**Calculated change in volume per atom and substitution energy of bismuth-doped crystals**

Calculations with PBE+D3(BJ) in VASP 6.6.1 supplied the change in volume per atom and substitution energy shown below for 8 bismuth-doped crystals.

```
crystal     crystal structure                                                                defect  change in volume (%)  substitution energy (eV)
WMo2S6                     Cm                                            Bi-doped, cell of 27 atoms                   5.1                     5.881
HfTiSe4                 P-3m1                                            Bi-doped, cell of 24 atoms                   1.6                     1.812
MoSnS4                  P-6m2    Bi-doped, −2% biaxial strain in the (0001) plane, cell of 24 atoms                   1.2                     1.496
GeSnSe3S                 P3m1  Bi-doped, −1.6% biaxial strain in the (0001) plane, cell of 24 atoms                   0.6                     1.236
ZrHfSnSe6                P3m1                                            Bi-doped, cell of 36 atoms                   0.5                     2.580
MoTeS                   P-3m1                                            Bi-doped, cell of 24 atoms                   0.3                     1.048
TaMo3Te2S6              P-6m2                                            Bi-doped, cell of 36 atoms                   0.1                     0.849
TaMoTeSe3                P3m1                                            Bi-doped, cell of 24 atoms                  −0.7                     0.469
```

On the whole, the substitution energy is higher where the change in volume per atom is larger. Compared with Bi-doped ZrHfSnSe6, Bi-doped MoSnS4 has the larger change in volume per atom (1.2 % against 0.5 %) and yet the lower substitution energy (1.496 eV against 2.580 eV). No crystal in the table exceeds the substitution energy of Bi-doped WMo2S6, which is 5.881 eV, and none falls below that of Bi-doped TaMoTeSe3, which is 0.469 eV. Crystals that contain tellurium, 3 in number, show a mean substitution energy of 0.789 eV, compared with 2.601 eV for the rest.

The defects are neutral, and their energies are for atoms exchanged with the pure elements.